The table lists band gap, density, mean nearest-neighbour distance and formation energy for 13 crystals that contain sulfur. All values were calculated with r2SCAN+D3(BJ) in GPAW.

```
crystal,band gap (eV),density (g/cm³),mean nearest-neighbour distance (Å),formation energy (eV/atom)
As4TeSeS4 (Imm2),1.728,3.747,2.3325,-0.03
PtTeS (R3m),0.000,9.079,2.5851,-0.06
ReTeS (P-6m2),0.000,9.116,2.5408,-0.10
GaAuS2 (P3m1),0.000,6.189,2.3791,-0.17
Ga2TeS (R3m),0.973,4.806,2.4630,-0.56
SnS2 (Fd-3m),1.499,4.383,2.5674,-0.60
NbReTe2S2 (Pmn2_1),0.000,7.483,2.5213,-0.61
GaInS2 (R3m),1.478,4.349,2.4307,-0.77
WMoS4 (P-6m2),0.962,6.307,2.4024,-1.04
MoS2 (R3m),0.978,4.979,2.4005,-1.07
BaAg2S2 (P-3m1),1.326,5.826,2.7525,-1.08
ZrTeS2 (Pm),0.000,4.917,2.4779,-1.22
SrBiS2F (P4/nmm),0.970,5.573,2.5550,-2.07
```

A larger band gap mostly goes with a lower density in this table. WMoS4 goes against this: its band gap is larger than that of ZrTeS2 (0.962 eV against 0.000 eV), yet its density is higher (6.307 g/cm³ against 4.917 g/cm³).